**Calculated band gap, electron affinity and ionisation energy for films that contain aluminium**

Below are band gap, electron affinity and ionisation energy of 7 films that contain aluminium. All values come from LAK calculations in VASP. The underlying structures come from a prior relaxation with HSE06.

```
crystal          crystal structure   film  band gap (eV)  electron affinity (eV)  ionisation energy (eV)
Al4GaAsP4(010)                  Cm  5.8 Å          0.892                   4.920                    5.81
Al2BAs3(010)                  Imm2  5.7 Å          0.356                   4.391                    4.75
AlCdAsSe(11-20)                R3m  8.2 Å          2.240                   3.608                    5.85
ZnAlSbTe(11-20)                R3m  8.7 Å          1.657                   3.573                    5.23
ZnAlAsSe(11-20)                R3m  8.0 Å          2.458                   3.462                    5.92
SrAlGaS4(101)               P4/nbm  9.2 Å          3.133                   3.212                    6.34
AlBN2(11-20)                   R3m  5.7 Å          3.151                   2.390                    5.54
```

AlBN2(11-20) has the largest band gap in the table, 3.151 eV. The smallest band gap, 0.356 eV, belongs to Al2BAs3(010). Where the band gap is larger, the electron affinity is mostly smaller. An exception: the band gap of Al4GaAsP4(010) is larger than that of Al2BAs3(010) (0.892 eV against 0.356 eV), whereas its electron affinity is larger (4.920 eV against 4.391 eV). Of the crystals listed, 4 contain arsenic. Their mean band gap is 1.487 eV, compared with 2.647 eV for the others.